## Point defects in crystals that contain cobalt, distance to the site's neighbours, maximum atomic spin moment and density of states near the Fermi level

I ran PBE calculations in VASP on 9 point defects in crystals that contain cobalt to get their distance to the site's neighbours, maximum atomic spin moment and density of states near the Fermi level. The table gives the results.

| crystal | crystal structure | defect | mean distance to neighbours (Å) | max. spin moment of an atom (μB) | DOS within 0.4 eV of the Fermi level (states/eV per atom) |
|---|---|---|---|---|---|
| TiNbCo4 | F-43m | Cr-doped, cell of 24 atoms | 2.76 | 2.5 | 1.5 |
| CoIr | P4/nmm | 6.25% Mn | 2.70 | 3.1 | 1.2 |
| Fe3CoNi2 | P4/mmm | 16.7% Ru, +1% biaxial strain in the (001) plane | 2.56 | 2.6 | 1.2 |
| Mn3Co3Ge2 | Amm2 | 12.5% Zn | 2.57 | 2.0 | 1.2 |
| Co | fcc | 12.5% Ni | 2.48 | 1.7 | 1.1 |
| Co2B | I4/mcm | 12.5% C | 2.12 | 1.1 | 1.0 |
| Co3Cu | P-6m2 | 3.7% Ni | 2.48 | 1.6 | 1.0 |
| Co2Ag | CdI2 type | 12.5% Au | 2.72 | 1.8 | 1.0 |
| SrCo2As2 | I4/mmm | 25% Si | 2.26 | 0.6 | 0.7 |

The largest distance to the site's neighbours here belongs to Cr-doped TiNbCo4, at 2.76 Å. At the other end is Co2B with 12.5% C, with 2.12 Å. On the whole, the distance to the site's neighbours is larger where the maximum atomic spin moment is larger. An exception I find is Fe3CoNi2 with 16.7% Ru, whose maximum atomic spin moment (2.6 μB) is larger than that of Co2Ag with 12.5% Au (1.8 μB) while its distance to the site's neighbours (2.56 Å) is smaller than that of Co2Ag with 12.5% Au (2.72 Å).